This table gathers calculated values of change in volume per atom and distance to the site's neighbours for 14 point defects in crystals that contain aluminium. The calculations used CHGNet 0.3.0+D3(BJ) and were run in the chgnet package.

\begin{tabular}{lrrrr}
\hline
crystal & crystal structure & defect & change in volume (\%) & mean distance to neighbours (Å) \\
\hline
AlCuSeS & Cm & 11.1\% Cl, −2.25\% biaxial strain in the (11-20) plane & 0.7 & 2.41 \\
BaAlBO3F2 & P-62c & 25\% La & -2.2 & 2.76 \\
BaAl2O4 & P6\_322 & Zn-doped, cell of 42 atoms & 1.1 & 1.94 \\
CsAlO2 & Fd-3m & Sn-doped, cell of 32 atoms & 4.8 & 1.94 \\
Sr2TaAlO6 & Fm-3m & 16.7\% S & 28.4 & 2.54 \\
AlInAsP & P3m1 & Pb-doped, cell of 36 atoms & 2.3 & 2.73 \\
ScAlO3 & Pnma & 4.17\% As & 4.9 & 2.37 \\
GaAlP2 & Cm & 12.5\% Ni, +0.8\% biaxial strain in the (001) plane & -1.4 & 2.20 \\
Al5BN6 & R3 & Pb-doped, cell of 48 atoms & 2.5 & 2.21 \\
AlBN2 & Cm & 11.1\% Zn & 3.1 & 1.95 \\
Al3GaO6 & R3 & Pb-doped, cell of 40 atoms & 3.0 & 2.25 \\
Al3AsP2 & P3m1 & Te-doped, cell of 54 atoms & 1.0 & 2.69 \\
AlGaO3 & R32 & Ge-doped, cell of 40 atoms & 1.2 & 1.94 \\
Al2SeS & P-6m2 & As-doped, cell of 32 atoms & 1.4 & 2.38 \\
\hline
\end{tabular}

Across these crystals, the distance to the site's neighbours gives little guide to the change in volume per atom. At the two ends of the change in volume per atom range sit Sr2TaAlO6 with 16.7% S, with 28.4 %, and BaAlBO3F2 with 25% La, with -2.2 %.